Computed volume per atom, density and product of resistivity and mean free path for crystals of two elements

Listed below are 13 crystals of two elements together with their volume per atom, density and product of resistivity and mean free path, as calculated with PBE using Quantum ESPRESSO. The mean atomic mass in the table is not a calculated result but follows directly from the chemical formula.

```
crystal	volume per atom (Å³)	density (g/cm³)	mean atomic mass (u)	resistivity × mean free path (×10⁻¹⁶ Ω m²)
In2Au (antifluorite)	24.90	9.5	142.20	11.81
Pt2O (CdI2 type)	13.63	16.5	135.39	51.08
In3W (Fm-3m)	21.74	10.1	132.07	10.94
TaRh3 (Cu3Au type)	14.74	13.8	122.42	9.94
LaZn (CsCl type)	26.51	6.4	102.14	11.60
RhRu (P4/nmm)	13.93	12.2	101.99	4.28
CoRh (P4/mmm)	12.63	10.6	80.92	4.11
AlSb (I4_1/amd)	23.32	5.3	74.37	8.21
AlRh (CsCl type)	13.53	8.0	64.95	17.10
HfAl3 (I4/mmm)	17.36	6.2	64.86	15.38
MnGa (P4/mmm)	13.43	7.7	62.33	10.18
ScSe (rock salt)	20.50	5.0	61.96	9.56
NbN (wurtzite)	13.25	6.7	53.46	27.17
```

Knowing the product of resistivity and mean free path of a crystal in this table gives no clear indication of its mean atomic mass. The largest product of resistivity and mean free path in the table belongs to Pt2O (51.08 ×10⁻¹⁶ Ω m²), the smallest to CoRh (4.11 ×10⁻¹⁶ Ω m²).